The table covers 8 crystals of two elements. Its columns give the density and mean nearest-neighbour distance, computed with revPBE in GPAW.

| crystal | structure | density (g/cm³) | mean nearest-neighbour distance (Å) |
|---|---|---|---|
| NbSi | Cmmm | 6.3 | 2.6082 |
| Si7Sn | P-43m | 2.9 | 2.4261 |
| IrSn | NiAs type | 12.9 | 2.7305 |
| ZrO2 | I4_1/amd | 4.7 | 2.0879 |
| NbCu | CsCl type | 8.4 | 2.7223 |
| Ta2Nb | P-3m1 | 13.6 | 2.8612 |
| NbAs | rock salt | 7.5 | 2.6460 |
| CeO2 | fluorite | 6.9 | 2.3816 |

Of all the crystals here, Ta2Nb has the highest density: 13.6 g/cm³. At the other end sits Si7Sn, with 2.9 g/cm³. Crystals with a higher density tend to have a larger mean nearest-neighbour distance as well. The rule is not strict. ZrO2 and Si7Sn break the pattern. With 4.7 g/cm³ against 2.9 g/cm³, ZrO2 has the higher density. Its mean nearest-neighbour distance of 2.0879 Å is smaller than the 2.4261 Å of Si7Sn.